Scope: 9 crystals of space group I-42m that contain arsenic. Quantities: elastic constant C11, Young's modulus and lattice parameter a. Method: PBEsol, run in the unnamed code.

```
crystal     C11 (GPa)  Young's modulus (GPa)  a (Å)
KLi2AsO4          113                   82.1   5.29
Ga4SbAsP2         111                  108.2   5.66
ZnGa2SiAs4        113                  109.3   5.62
Al4SbAsP2         109                   99.2   5.69
ZnAl2SiAs4        111                  104.8   5.63
Cu2AgAsSe4         86                   54.5   5.72
In4SbAsP2          80                   69.2   6.09
BeAl2SiAs4        117                  116.2   5.49
Cu3AsS4           113                   89.0   5.23
```

Of all entries, BeAl2SiAs4 has the highest Young's modulus (116.2 GPa). The lowest belongs to Cu2AgAsSe4 (54.5 GPa). As a rule, the elastic constant C11 is higher for the crystals whose Young's modulus is higher. Ga4SbAsP2 departs from the tendency relative to KLi2AsO4: a higher Young's modulus (108.2 GPa against 82.1 GPa) with a lower elastic constant C11 (111 GPa against 113 GPa). Another deviation occurs between ZnAl2SiAs4 and Cu3AsS4. The Young's modulus is higher for ZnAl2SiAs4 (104.8 GPa) than for Cu3AsS4 (89.0 GPa), whereas the elastic constant C11 is lower for ZnAl2SiAs4 (111 GPa) than for Cu3AsS4 (113 GPa).